Computed minimum direct gaps across crystals of two elements

For 11 crystals of two elements, the table gives minimum direct gaps. The values come from LDA (VWN) calculations that I run in FLEUR MaX-R8.1. The geometries are those relaxed with r2SCAN+D3(BJ), a separate step with another method. Unlike the other columns, the mean atomic mass follows directly from the formula.

| crystal | minimum direct gap (eV) | mean atomic mass (u) |
|---|---|---|
| HgBr2 (P4_2/nmc) | 1.097 | 120 |
| TeI2 (rutile) | 0.685 | 127 |
| ZnSe (wurtzite) | 1.143 | 72 |
| SO2 (Aea2) | 3.247 | 21 |
| GaSe (P-6m2) | 0.732 | 74 |
| SnO (Pmn2_1) | 2.056 | 67 |
| HgSe (P3_221) | 0.835 | 140 |
| BiI (C2/m) | 0.629 | 168 |
| AuCl3 (P2_1/c) | 1.184 | 76 |
| HfS2 (Fd-3m) | 0.393 | 81 |
| BeCl2 (fluorite) | 1.886 | 27 |

As a rule, though not a strict one, a crystal with a higher mean atomic mass has a smaller minimum direct gap. HgSe and HfS2 go against this: HgSe has the higher mean atomic mass (140 u against 81 u), yet its minimum direct gap is larger, 0.835 eV against 0.393 eV.